# Table of elastic constant C12 and Fermi velocity: crystals of the Cu3Au type that contain iridium

Logged here are 6 crystals of the Cu3Au type that contain iridium with their elastic constant C12 and Fermi velocity, computed at the PBEsol level using the unnamed code.

```
crystal,C12 (GPa),mean Fermi velocity (×10⁵ m/s)
NbIr3,235.64,6.1
TaIr3,244.35,6.1
ZrIr3,225.05,5.2
PdIr3,254.52,3.7
VIr3,239.76,4.6
Ir3Si,257.75,3.0
```

By and large, the Fermi velocity falls as the elastic constant C12 rises. Crystals whose elastic constant C12 is higher tend to have a Fermi velocity that is lower. It does not hold for TaIr3 against ZrIr3: elastic constant C12 244.35 GPa against 225.05 GPa, but Fermi velocity 6.1 ×10⁵ m/s against 5.2 ×10⁵ m/s, so the Fermi velocity of TaIr3 is higher. The elastic constant C12 is highest for Ir3Si (257.75 GPa) and lowest for ZrIr3 (225.05 GPa).